### Computed ionisation energy, band gap and electron affinity for films that contain hydrogen

The table lists the ionisation energy, band gap and electron affinity of 8 films that contain hydrogen. All values come from calculations with PBE0@PBE in GPAW 26.7.0. A separate method, r2SCAN, supplies the relaxed crystal structures used here.

```json
[
  {"crystal": "KHF2(100)", "crystal structure": "I4/mcm", "film": "5.6 Å", "ionisation energy (eV)": 10.665, "band gap (eV)": 9.8, "electron affinity (eV)": 0.9},
  {"crystal": "H4BrN(110)", "crystal structure": "P-43m", "film": "5.6 Å", "ionisation energy (eV)": 6.955, "band gap (eV)": 5.7, "electron affinity (eV)": 1.2},
  {"crystal": "K2HBrO(100)", "crystal structure": "P2_1/m", "film": "19.0 Å", "ionisation energy (eV)": 6.227, "band gap (eV)": 5.7, "electron affinity (eV)": 0.5},
  {"crystal": "Na2PtH6(110)", "crystal structure": "Fm-3m", "film": "10.2 Å", "ionisation energy (eV)": 7.350, "band gap (eV)": 5.4, "electron affinity (eV)": 1.9},
  {"crystal": "InHO2(100)", "crystal structure": "Pmn2_1", "film": "10.0 Å", "ionisation energy (eV)": 8.158, "band gap (eV)": 4.0, "electron affinity (eV)": 4.2},
  {"crystal": "LiH(001)", "crystal structure": "rock salt", "film": "22.1 Å", "ionisation energy (eV)": 5.072, "band gap (eV)": 3.9, "electron affinity (eV)": 1.2},
  {"crystal": "Li4HN(001)", "crystal structure": "I4_1/a", "film": "7.4 Å", "ionisation energy (eV)": 3.577, "band gap (eV)": 2.5, "electron affinity (eV)": 1.0},
  {"crystal": "CaGaGeH(11-20)", "crystal structure": "P3m1", "film": "8.3 Å", "ionisation energy (eV)": 4.638, "band gap (eV)": 1.7, "electron affinity (eV)": 2.9}
]
```

The table places KHF2(100) at the top in ionisation energy with 10.665 eV and Li4HN(001) at the bottom with 3.577 eV. As a rule, the band gap is larger where the ionisation energy is higher, with some exceptions. Compared with K2HBrO(100), InHO2(100) has a higher ionisation energy (8.158 eV against 6.227 eV) and still a band gap that is smaller (4.0 eV against 5.7 eV).